We calculated the work function, maximum atomic spin moment and density of states near the Fermi level of 8 films with (101) faces with PBE, using SIESTA 5.4.2, and collected the results in the table below. All structures had been relaxed with PBEsol before these calculations.

| crystal | crystal structure | film | work function (eV) | max. spin moment of an atom (μB) | DOS within 0.2 eV of the Fermi level (states/eV per atom) |
|---|---|---|---|---|---|
| LaCo2P2(101) | I4/mmm | 10.6 Å | 4.2 | 0.02 | 0.798 |
| RbFe2As2(101) | I4/mmm | 3.6 Å | 3.9 | 2.28 | 0.655 |
| Ba3Mn6As2P4(101) | – | 11 Å, As at the surface | 3.8 | 3.09 | 0.689 |
| FeNi(101) | P4/mmm | 8.1 Å | 4.8 | 2.86 | 0.844 |
| LaMn2Si2(101) | I4/mmm | 11.1 Å | 4.4 | 2.85 | 0.751 |
| FeGe2(101) | I4/mcm | 9.4 Å | 4.2 | 1.79 | 0.526 |
| BaCr2As2(101) | I4/mmm | 3.8 Å | 3.6 | 3.81 | 0.290 |
| Co2B(101) | I4/mcm | 7.9 Å | 4.4 | 1.32 | 1.183 |

There is a clear tendency here. Where the density of states near the Fermi level is higher, the work function is usually larger too. Ba3Mn6As2P4(101) and FeGe2(101) run the other way. The density of states near the Fermi level of Ba3Mn6As2P4(101), at 0.689 states/eV per atom, is higher than the 0.526 states/eV per atom of FeGe2(101), yet the work function of Ba3Mn6As2P4(101) is smaller, at 3.8 eV against 4.2 eV. FeNi(101) has the largest work function in the table, at 4.8 eV. BaCr2As2(101) has the smallest work function, at 3.6 eV.